Calculated lattice parameter b, effective electron mass and mean nearest-neighbour distance of crystals of space group P2_1/m

Below are lattice parameter b, effective electron mass and mean nearest-neighbour distance for 11 crystals of space group P2_1/m. These are calculated values, obtained with PBE+D3(BJ) in GPAW.

```
crystal,b (Å),electron mass (mₑ),mean nearest-neighbour distance (Å)
Mo2TeSe2S,3.300,0.61,2.491
W2TeSe3,3.330,0.56,2.565
HfS3,3.580,0.65,2.342
HfSeS,3.664,0.65,2.577
SnSeS,3.753,0.30,2.629
CaMgCd2Cl8,3.842,0.46,2.604
CdHgBr2Cl2,3.970,0.35,2.718
ScSbTe2Se,4.021,0.63,2.769
BiSbSe2I2,4.157,0.28,2.866
MgCdI4,4.335,0.31,2.763
MgHgI4,4.356,0.31,2.774
```

In most cases, the crystal with the larger effective electron mass has the smaller mean nearest-neighbour distance. ScSbTe2Se and SnSeS go against this tendency. ScSbTe2Se has the larger effective electron mass of the two (0.63 mₑ against 0.30 mₑ). Yet its mean nearest-neighbour distance is larger: 2.769 Å against 2.629 Å. Splitting the table, the 3 crystals that contain iodine average 0.30 mₑ in effective electron mass. The others average 0.53 mₑ.

These calculations do not tell us whether each crystal can be made. Some of them exist only on paper.